Computed values of formation energy, mean nearest-neighbour distance and band gap for crystals of space group Cm that contain oxygen

SIESTA calculations with PBEsol provided the formation energy, mean nearest-neighbour distance and band gap of the 13 crystals of space group Cm that contain oxygen in the table.

```
crystal     formation energy (eV/atom)  mean nearest-neighbour distance (Å)  band gap (eV)
Sc2GeSnO7                        -2.49                               1.8981            3.2
Y3AlO6                           -3.44                               2.0166            3.7
Mg3Zn2CdO6                       -2.04                               1.9935            1.4
MgZn3O4                          -1.85                               1.9693            1.4
Zr3HfO8                          -3.61                               1.9993            4.3
K2TaNbO6                         -2.77                               2.1089            1.8
HfGe3O8                          -2.08                               1.8542            1.7
Sc3GaO6                          -3.29                               1.9936            3.7
HfSn3O8                          -2.10                               2.0123            1.5
Cs2IBrO6                         -1.02                               2.0543            2.3
La4B2NO4                         -2.36                               1.9411            0.0
La2SiGeO7                        -2.95                               1.8258            4.2
Al3GaO6                          -2.85                               1.8092            3.6
```

The mean nearest-neighbour distance does not vary in any consistent way with the formation energy among these crystals. Of the crystals listed, K2TaNbO6 has the largest mean nearest-neighbour distance (2.1089 Å) and Al3GaO6 the smallest (1.8092 Å).

Such results leave open whether every crystal listed can be synthesized. Several are hypothetical structures.